Calculations with r2SCAN in VASP supplied the volume per atom and band gap shown below for 19 crystals of space group P2_1/c. Mean atomic masses are derived from the formulae, not from the calculations.

| crystal | volume per atom (Å³) | mean atomic mass (u) | band gap (eV) |
|---|---|---|---|
| CoPdGe2 | 14.39 | 77.65 | 0.00 |
| NbVSe4 | 21.34 | 76.62 | 0.00 |
| Sn2O3 | 14.06 | 57.08 | 1.54 |
| Pb2O3 | 15.66 | 92.48 | 1.39 |
| ZnNiS4 | 16.06 | 42.05 | 0.00 |
| TiSiO4 | 9.06 | 23.32 | 1.93 |
| Ag2Te | 23.05 | 114.45 | 0.00 |
| TlBS3 | 21.98 | 62.27 | 1.97 |
| IrBi2 | 25.12 | 203.39 | 0.00 |
| BiAsO4 | 13.51 | 57.98 | 3.89 |
| TaRuS4 | 16.87 | 68.38 | 0.00 |
| BiSbO4 | 14.73 | 65.79 | 2.01 |
| NaHSeO4 | 12.79 | 23.85 | 4.41 |
| Zn2SiSnO6 | 9.61 | 37.35 | 2.95 |
| Pd2SiGe | 15.48 | 78.39 | 0.00 |
| Ba2Bi2O5 | 18.83 | 85.85 | 2.30 |
| Pt2SiGe | 15.76 | 122.72 | 0.00 |
| CdP2 | 23.47 | 58.12 | 0.73 |
| Y2Si2O7 | 12.91 | 31.45 | 5.61 |

In this table the largest volume per atom belongs to IrBi2 (25.12 Å³) and the smallest to TiSiO4 (9.06 Å³). As a rule, though not without exceptions, the crystals whose mean atomic mass is higher also have the larger volume per atom. Compared with CdP2, Pb2O3 has the higher mean atomic mass (92.48 u against 58.12 u) and yet the smaller volume per atom (15.66 Å³ against 23.47 Å³). With a mean atomic mass of 77.65 u, CoPdGe2 nearly matches NbVSe4 (76.62 u). Its volume per atom of 14.39 Å³, however, is clearly different from the 21.34 Å³ of NbVSe4. Averaged over the 9 crystals that contain oxygen, the volume per atom is 13.46 Å³. The remaining crystals average 19.35 Å³.